Below are mean nearest-neighbour distance, density and effective hole mass for 6 crystals that contain carbon. The values were computed with PBEsol, using GPAW 26.7.0.

```
crystal           mean nearest-neighbour distance (Å)  density (g/cm³)  hole mass (mₑ)
HfTiSi2C4 (P3m1)                                 1.95              5.6           1.973
NaAsCO (R3m)                                     1.77              1.7           1.448
MgAl2C2 (P-3m1)                                  2.10              3.0           0.605
VTlC2 (R3m)                                      1.96              8.2           0.586
Si3PbC4 (P3m1)                                   1.92              5.8           0.584
SiSn3C4 (P-43m)                                  2.02              6.3           0.494
```

Of the crystals listed, VTlC2 has the highest density and NaAsCO the lowest. The table shows a tendency toward a lower density in crystals with a larger effective hole mass. Against the tendency: effective hole mass 1.973 mₑ for HfTiSi2C4 and 1.448 mₑ for NaAsCO, density 5.6 g/cm³ and 1.7 g/cm³. The density of HfTiSi2C4 is thus higher despite its larger effective hole mass.